Here we look at 13 crystals that contain bismuth. Their elastic constant C44 and Debye temperature were calculated with SevenNet-l3i5, using SevenNet 0.13.0, and are given in the table.

\begin{tabular}{lrr}
\hline
crystal & C44 (GPa) & elastic Debye temperature (K) \\
\hline
LuScAlBiO6 (R3) & 64.2 & 426.29 \\
RuBiO3 (R3m) & 47.1 & 248.56 \\
CsBiF4 (R-3m) & 18.1 & 203.34 \\
Ti2RuBiO6 (R3) & 43.8 & 335.59 \\
GaInBi2 (P-4m2) & 10.6 & 121.09 \\
AlIn3Bi4 (P-43m) & 11.1 & 115.75 \\
GaInBiAs (P3m1) & 12.4 & 147.99 \\
KBiO2 (R-3m) & 22.6 & 282.90 \\
GaBiO4 (P3\_121) & 5.8 & 116.76 \\
Al4GaBi3O12 (R3) & 66.0 & 478.00 \\
AlBi3O6 (R3) & 23.7 & 182.58 \\
In2BiSe4 (P4/nnc) & 7.5 & 137.87 \\
LiHfTiBiO6 (R3) & 35.5 & 360.38 \\
\hline
\end{tabular}

Looking at the elastic constant C44, the two ends are Al4GaBi3O12 (66.0 GPa) and GaBiO4 (5.8 GPa). Most of the time, the crystals whose Debye temperature is higher are also the ones whose elastic constant C44 is higher. This does not hold for In2BiSe4 and AlIn3Bi4, though: the Debye temperature of In2BiSe4 is higher (137.87 K compared with 115.75 K), yet its elastic constant C44 is lower than that of AlIn3Bi4 (7.5 GPa compared with 11.1 GPa).

These results do not tell us if all the crystals can be made in practice. Some of them have only been described on paper.